Listed below are the defect formation energy, outward shift of the neighbours and maximum shift of a host atom of 10 point defects in crystals that contain nitrogen, as calculated with PBEsol in VASP.

```
crystal,crystal structure,defect,defect formation energy (eV),mean outward shift of neighbours (Å),max. shift of a host atom (Å)
Al2Ga2SbN3,Pm,"Sb-on-Ga antisite (next to 1 N), cell of 32 atoms",0.743,-0.096,0.2
AlBN2,P3m1,"N-on-Al antisite, cell of 36 atoms",6.160,-0.095,0.3
SiGe5N8,I-4,"N vacancy (next to 2 Ge and 1 Si), cell of 27 atoms",3.450,-0.060,0.2
Al5InN6,Cm,"N vacancy (site 6 of 6), cell of 35 atoms",4.572,-0.034,0.4
WN,NiAs type,"W vacancy, cell of 35 atoms",-1.380,-0.011,0.2
TaNb2N3,R32,"Ta-on-Nb antisite, −1% biaxial strain in the (0001) plane, cell of 24 atoms",0.030,-0.009,0.0
HfTi3N4,Cmmm,"Hf-on-Ti antisite (site 1 of 2), cell of 32 atoms",0.019,0.033,0.0
GaAlN2,Cm,"Ga-on-Al antisite (site 1 of 3), cell of 24 atoms",1.800,0.042,0.0
ScInN2,Pmc2_1,"In-on-Sc antisite, cell of 32 atoms",3.548,0.061,0.1
Zr3Ge3N8,R-3m,"Zr vacancy (4-fold site), cell of 27 atoms",10.584,0.269,0.3
```

Crystals with a higher defect formation energy tend to have a larger maximum shift of a host atom as well. An exception to this tendency is provided by the Ga-on-Al antisite in GaAlN2 and the W vacancy in WN: the Ga-on-Al antisite in GaAlN2 has the higher defect formation energy of the two (1.800 eV against -1.380 eV), yet its maximum shift of a host atom (0.0 Å) is smaller than that of the W vacancy in WN (0.2 Å). The defect formation energy is highest for the Zr vacancy in Zr3Ge3N8 (10.584 eV) and lowest for the W vacancy in WN (-1.380 eV). Only neutral defects are considered, with energies referred to the pure elements as the source and sink of atoms.